# Selected caesium-doped crystals and their calculated maximum gap near the Fermi level, distance to the site's neighbours and substitution energy

The table below lists the maximum gap near the Fermi level, distance to the site's neighbours and substitution energy of 7 caesium-doped crystals. All values were calculated with r2SCAN in the unnamed code.

```
crystal,crystal structure,defect,max. gap near the Fermi level (eV),mean distance to neighbours (Å),substitution energy (eV)
BaY2O4,spinel,"Cs-doped, cell of 56 atoms",3.840,2.664,5.384
KNaMg2F6,P4/mmm,"Cs-doped, cell of 40 atoms",7.604,2.914,0.760
BaWO4,I4_1/a,"Cs-doped, cell of 24 atoms",5.049,2.954,6.214
Ba2ZrO4,I4/mmm,"Cs-doped, cell of 35 atoms",3.613,3.062,4.792
K2Na3Br5,I4/mmm,"Cs-doped, cell of 50 atoms",4.753,3.398,0.405
Ba2MgAs2,Cmc2_1,"Cs-doped, cell of 30 atoms",1.294,3.521,2.808
BaYAgTe3,Cmcm,"Cs-doped, cell of 36 atoms",1.137,3.784,2.384
```

As a rule, though with some deviations, the crystals whose maximum gap near the Fermi level is larger are those whose distance to the site's neighbours is smaller. One deviation concerns Cs-doped BaWO4 and Cs-doped BaY2O4. The maximum gap near the Fermi level is larger for Cs-doped BaWO4, at 5.049 eV against 3.840 eV, but the distance to the site's neighbours of Cs-doped BaWO4, 2.954 Å, is larger than that of Cs-doped BaY2O4, 2.664 Å. The maximum gap near the Fermi level ranges from 1.137 eV for Cs-doped BaYAgTe3 to 7.604 eV for Cs-doped KNaMg2F6. The defects are treated as neutral, and their energies refer to the exchange of atoms with the pure elements.